**Band gap on the k-point mesh and net spin moment per atom for a set of crystals of space group P-3c1 that contain oxygen**

Given below are band gap on the k-point mesh and net spin moment per atom of 12 crystals of space group P-3c1 that contain oxygen, as calculated with r2SCAN using VASP. Prior to these calculations, all structures had been relaxed with PBE+U. A gap below 0.1 eV counts as zero. The mean atomic mass is not a calculated result. It follows from the formula. Calculations of this kind do not show whether all of these crystals can be made. Some exist only on paper.

```
crystal,mean atomic mass (u),gap on the k-point mesh (eV),net moment per atom (μB)
MgCr2Si2O8,24.0,1.0,0.46
CaV2Si2O8,25.1,1.6,0.31
CaCr2Si2O8,25.2,1.5,0.00
SrCr2Si2O8,28.9,1.6,0.00
Mg2Nb2Fe2O9,32.7,0.0,0.00
Nb2Mn2Fe2O9,36.8,0.0,1.20
Nb2Zn2Co2O9,38.6,0.0,0.40
Mn2Cr2Sb2O9,40.1,0.0,0.94
Ta2Mn4O9,48.4,2.6,0.00
Ta2Zn2Ni2O9,50.3,2.9,0.00
Mn2Ni2Ir2O9,50.4,0.0,0.67
Zn2Fe2Ir2O9,51.4,0.0,0.64
```

A larger band gap on the k-point mesh mostly goes with a smaller net spin moment per atom here. Compare MgCr2Si2O8 (band gap on the k-point mesh 1.0 eV, net spin moment per atom 0.46 μB) with Mg2Nb2Fe2O9 (band gap on the k-point mesh 0.0 eV, net spin moment per atom 0.00 μB). MgCr2Si2O8 has the larger band gap on the k-point mesh, yet the larger net spin moment per atom.